### Calculated bulk modulus and Debye temperature of crystals that contain mercury

For 9 crystals that contain mercury, the bulk modulus and Debye temperature were calculated with r2SCAN, using the unnamed code. The results are given in the table below.

```
crystal                    bulk modulus (GPa)  elastic Debye temperature (K)
HgP4 (P2_1/c)                           44.48                          250.2
CdHg2Te2Se (P3m1)                       43.02                          144.4
ZnHg2Te2S (Cm)                          48.05                          170.4
MnHgO3 (cubic perovskite)              202.25                          462.2
Mg3Zn2Hg3Se8 (Cmm2)                     53.15                          201.2
HgTe (P3_221)                           13.20                          110.9
HgSe (wurtzite)                         49.73                          141.3
CdHg2Se3 (P3m1)                         50.54                          151.8
CdHg3Te4 (P-43m)                        40.04                          126.1
```

At the upper end of the bulk modulus values is MnHgO3, with 202.25 GPa. At the lower end is HgTe, with 13.20 GPa. The Debye temperature and the bulk modulus mostly move in the same direction. A crystal with a higher Debye temperature usually also has a higher bulk modulus. Compare HgP4 and CdHg2Se3: the Debye temperature is higher for HgP4 (250.2 K as opposed to 151.8 K), yet the bulk modulus of HgP4 is lower, at 44.48 GPa against 50.54 GPa.